Below are the outward shift of the neighbours, maximum shift of a host atom and defect formation energy of 16 point defects in crystals that contain indium. All values were calculated with r2SCAN using the unnamed plane-wave code.

| crystal | crystal structure | defect | mean outward shift of neighbours (Å) | max. shift of a host atom (Å) | defect formation energy (eV) |
|---|---|---|---|---|---|
| Sc4In3N7 | C2/m | In-on-Sc antisite (site 1 of 2), cell of 28 atoms | 0.045 | 0.072 | 4.5 |
| Y2InCu | P4/mmm | Cu-on-In antisite, cell of 32 atoms | -0.112 | 0.114 | 0.6 |
| InAu7O4 | C2/m | Au vacancy (site 4 of 4), cell of 35 atoms | -0.071 | 0.115 | -0.2 |
| Ga5In2P7 | Imm2 | Ga-on-P antisite (site 1 of 4), cell of 28 atoms | 0.059 | 0.127 | 2.4 |
| Ca3InO | Pm-3m | O vacancy, cell of 34 atoms | 0.131 | 0.131 | 6.7 |
| In5CuSe8 | F-43m | Cu-on-In antisite (4-fold site), cell of 28 atoms | -0.139 | 0.139 | 2.1 |
| In3Sb2As | Imm2 | As-on-Sb antisite, +2.25% biaxial strain in the (001) plane, cell of 30 atoms | -0.139 | 0.145 | -0.2 |
| Al2In3As5 | R3m | In-on-Al antisite (site 1 of 2), cell of 40 atoms | 0.128 | 0.147 | 0.3 |
| Al2GaIn2P5 | R3m | In-on-Al antisite (site 1 of 2), cell of 30 atoms | 0.142 | 0.157 | 0.7 |
| GaInSe2 | – | In-on-Ga antisite, sheet, cell of 48 atoms | 0.161 | 0.210 | 0.0 |
| InAgSe2 | I-42d | In-on-Ag antisite, cell of 32 atoms | 0.207 | 0.217 | 0.9 |
| InAlN2 | I-42d | In vacancy, cell of 31 atoms | 0.327 | 0.331 | 6.0 |
| InBP2 | P3m1 | B-on-P antisite (3-fold site), cell of 36 atoms | -0.249 | 0.341 | 2.0 |
| AlIn4Sb2P3 | R3m | P vacancy (site 2 of 3), cell of 29 atoms | -0.324 | 0.545 | 3.0 |
| Ga3InAs4 | Amm2 | As vacancy (next to 2 Ga and 2 In), cell of 31 atoms | -0.250 | 0.562 | 2.5 |
| Ga2In3As5 | Imm2 | As vacancy (next to 3 Ga and 1 In), cell of 29 atoms | -0.147 | 0.934 | 3.2 |

Knowing the defect formation energy of a crystal in this table tells us little about its maximum shift of a host atom.

Defects are taken as neutral throughout, and atoms are exchanged with the pure elements when computing their energies.